## Calculated minimum direct gap and electron affinity for films with (11-20) faces

Calculations with WC, run in SIESTA, gave the minimum direct gap and electron affinity of 11 films with (11-20) faces, which are listed in the table. The geometries came from an earlier relaxation with PBE.

```
crystal           crystal structure    film  minimum direct gap (eV)  electron affinity (eV)
GaAlP2(11-20)                   R3m   5.8 Å                    0.462                    4.97
AlBSbAs(11-20)                  R3m   7.8 Å                    0.479                    4.32
Al2Ga3P5(11-20)                 R3m   5.8 Å                    0.501                    4.96
AlGa2P3(11-20)                 P3m1   5.8 Å                    0.605                    4.94
HfSiC2(11-20)                   R3m   8.3 Å                    0.774                    2.87
GaAlAs2(11-20)                  R3m  12.2 Å                    1.188                    4.09
In2SbP(11-20)                  P3m1   4.4 Å                    1.673                    3.50
Zn5Te3Se2(11-20)                R3m   8.5 Å                    1.903                    3.51
ZnCdTe2(11-20)                 P3m1   6.8 Å                    2.074                    3.47
LiNbO3(11-20)                   R3c   7.8 Å                    2.945                    4.19
BN(11-20)                  wurtzite   8.9 Å                    4.189                    2.89
```

The minimum direct gap and the electron affinity mostly ran in opposite directions: crystals with a larger minimum direct gap generally showed a smaller electron affinity. Comparing LiNbO3(11-20) with HfSiC2(11-20) went against the tendency: the minimum direct gap of LiNbO3(11-20) was larger (2.945 eV against 0.774 eV), yet its electron affinity was larger (4.19 eV against 2.87 eV). Among the crystals in the table, 5 contain aluminium. Their mean electron affinity came to 4.66 eV, while the remaining crystals averaged 3.41 eV.